Calculated refractive index, maximum zone-centre phonon frequency without LO shift and band gap of crystals of space group Pnma

The table brings together 7 crystals of space group Pnma and their refractive index, maximum zone-centre phonon frequency without LO shift and band gap, every figure the result of a calculation with PBE, run in the unnamed plane-wave code.

| crystal | long-wavelength refractive index | max. phonon at Γ, no LO shift (cm⁻¹) | band gap (eV) |
|---|---|---|---|
| CaF2 | 1.55 | 404.05 | 7.470 |
| SrF2 | 1.54 | 352.52 | 6.999 |
| BaF2 | 1.59 | 319.02 | 6.954 |
| PbF2 | 1.87 | 336.70 | 4.415 |
| GeF2 | 1.67 | 519.07 | 3.842 |
| CaH2 | 2.11 | 1121.66 | 3.011 |
| CdF2 | 1.74 | 372.82 | 2.802 |

- Where the refractive index is higher, the band gap is usually smaller.
- One pair that breaks the pattern is CaF2 and SrF2. Although CaF2 has a higher refractive index (1.55, compared with 1.54 for SrF2), its band gap is larger (7.470 eV, compared with 6.999 eV).
- Of all the crystals here, CaH2 has the highest refractive index, at 2.11, and SrF2 the lowest refractive index, at 1.54.